### Films with (110) faces: work function and density of states near the Fermi level

We ran revPBE calculations in VASP 6.6.1 for 6 films with (110) faces. The table shows the resulting work function and density of states near the Fermi level. All crystal structures had been relaxed with PBE before these calculations.

\begin{tabular}{lrrrr}
\hline
crystal & crystal structure & film & work function (eV) & DOS within 0.2 eV of the Fermi level (states/eV per atom) \\
\hline
Al2NiCu(110) & P4/mmm & 8.3 Å & 4.60 & 0.38 \\
Fe2CoCu(110) & Pmmm & 8.3 Å & 4.65 & 1.01 \\
WMo3(110) & P4/mmm & 9.0 Å & 4.50 & 0.91 \\
MnCoPd2(110) & Pmmm & 4.4 Å & 4.55 & 0.97 \\
Ba2InBi(110) & Amm2 & 3.6 Å & 2.35 & 0.81 \\
CoNiW2(110) & Pmmm & 8.7 Å & 4.95 & 1.08 \\
\hline
\end{tabular}

The density of states near the Fermi level and the work function mostly go together: a higher density of states near the Fermi level usually means a larger work function. WMo3(110) and Al2NiCu(110) break the trend. With 0.91 states/eV per atom, the density of states near the Fermi level of WMo3(110) is higher than the 0.38 states/eV per atom of Al2NiCu(110). The work function of WMo3(110) is smaller, though: 4.50 eV against 4.60 eV.

In density of states near the Fermi level, Al2NiCu(110) sits at the bottom with 0.38 states/eV per atom. CoNiW2(110) sits at the top with 1.08 states/eV per atom. Of the crystals, 3 contain cobalt. Their mean density of states near the Fermi level is 1.02 states/eV per atom, against 0.70 states/eV per atom for the others.